### Crystals that contain copper and their calculated densities of states near the Fermi level

Below are calculated values of the densities of states near the Fermi level for 9 crystals that contain copper, obtained with WC in Elk 10.4.9. Before the calculations, the structures were relaxed with a different method, PBEsol. The column of mean atomic masses is derived from the formulas, not from the calculations.

| crystal | structure | DOS within 0.2 eV of the Fermi level (states/eV per atom) | mean atomic mass (u) |
|---|---|---|---|
| SrCu5 | P6/mmm | 0.5 | 67.6 |
| Al2Cu | C2/m | 0.3 | 39.2 |
| CuMo3 | Cu3Au type | 0.6 | 87.8 |
| AlCu | NiAs type | 0.3 | 45.3 |
| Nb2CuRu | I4/mmm | 0.8 | 87.6 |
| CoCuMo6 | Pm-3 | 1.2 | 87.3 |
| AlCuAu | half-Heusler | 0.4 | 95.8 |
| AlCu | Pmmn | 0.3 | 45.3 |
| Ta6CuAu | Pm-3 | 1.4 | 168.3 |

- The density of states near the Fermi level and the mean atomic mass broadly rise together: a higher density of states near the Fermi level usually comes with a higher mean atomic mass.
- A counterexample is CoCuMo6, whose density of states near the Fermi level (1.2 states/eV per atom) is higher than that of AlCuAu (0.4 states/eV per atom) but whose mean atomic mass (87.3 u) is lower than the value for AlCuAu (95.8 u).
- Averaged over the 4 crystals that contain aluminium, the density of states near the Fermi level is 0.3 states/eV per atom, whereas the remaining crystals average 0.9 states/eV per atom.